## Crystals that contain cadmium: Fermi velocity, mean nearest-neighbour distance and formation energy

The following 9 crystals that contain cadmium were calculated with r2SCAN in VASP 6.6.1, and the table gives their Fermi velocity, mean nearest-neighbour distance and formation energy.

```
crystal            mean Fermi velocity (×10⁵ m/s)  mean nearest-neighbour distance (Å)  formation energy (eV/atom)
CdAu3 (Fm-3m)                               14.59                                 2.87                       -0.12
CdSnTeSe (P4/mmm)                            7.42                                 3.00                       -0.41
Li2CdSn (P-6m2)                              9.13                                 2.63                        0.04
LiCdAuSn (F-43m)                            10.90                                 2.92                       -0.26
YCdAu2 (Heusler)                             7.77                                 3.00                       -0.73
CaCdPd2 (Heusler)                            7.45                                 2.91                       -0.57
Li2CdGe (P-6m2)                              8.20                                 2.49                        0.16
CdCu (P4/mmm)                               14.37                                 2.74                        0.06
Li2CdSi (P-6m2)                              8.08                                 2.46                        0.31
```

At the upper end of the formation energy range is Li2CdSi with 0.31 eV/atom. At the lower end is YCdAu2 with -0.73 eV/atom. The formation energy and the mean nearest-neighbour distance broadly move in opposite directions: a higher formation energy usually comes with a smaller mean nearest-neighbour distance. The tendency does not hold for CdSnTeSe compared with CaCdPd2. With a higher formation energy (-0.41 eV/atom, against -0.57 eV/atom for CaCdPd2), CdSnTeSe has a larger mean nearest-neighbour distance, 3.00 Å against 2.91 Å. For the series Li2CdSi 0.31 eV/atom, Li2CdGe 0.16 eV/atom, Li2CdSn 0.04 eV/atom, in which only one element changes down its group, each step lowers the formation energy.